For 13 crystals that contain platinum, the following table gives the formation energy and density of states near the Fermi level as calculated with PBEsol in Quantum ESPRESSO. The mean atomic mass is included for reference and follows from the formula alone.

| crystal | structure | formation energy (eV/atom) | DOS within 0.2 eV of the Fermi level (states/eV per atom) | mean atomic mass (u) |
|---|---|---|---|---|
| Al5Pt | P4/mmm | -0.312 | 0.397 | 55.0 |
| CoPtSi4 | R-3m | -0.548 | 0.185 | 61.1 |
| TiAl3NiPt | Amm2 | -0.654 | 0.511 | 63.8 |
| Ni3PtSi3Ge | Pm | -0.556 | 0.294 | 66.0 |
| Fe4Co5Pt | Cmmm | 0.065 | 0.925 | 71.3 |
| Co3Ni3Pt | R3m | 0.048 | 1.233 | 78.3 |
| Fe2CoPt | Cmmm | -0.056 | 0.887 | 91.4 |
| PtSi | zinc blende | -0.355 | 0.402 | 111.6 |
| FePt | P4/mmm | -0.222 | 0.638 | 125.5 |
| SrCaCdPt2 | Imm2 | -0.727 | 0.434 | 126.1 |
| VPt2 | Immm | -0.576 | 0.680 | 147.0 |
| PdPt3 | R-3m | -0.016 | 1.800 | 172.9 |
| PtIr | Pmmn | 0.041 | 1.111 | 193.7 |

A higher formation energy mostly goes with a higher density of states near the Fermi level here, although the trend is not strict. Not every crystal fits, though. Al5Pt has a higher formation energy than VPt2 (-0.312 eV/atom against -0.576 eV/atom), yet a lower density of states near the Fermi level (0.397 states/eV per atom against 0.680 states/eV per atom).

The density of states near the Fermi level ranges from 0.185 states/eV per atom for CoPtSi4 up to 1.800 states/eV per atom for PdPt3. Taking the 3 crystals that contain silicon on their own, their density of states near the Fermi level averages 0.294 states/eV per atom. For the remaining crystals the mean is 0.862 states/eV per atom.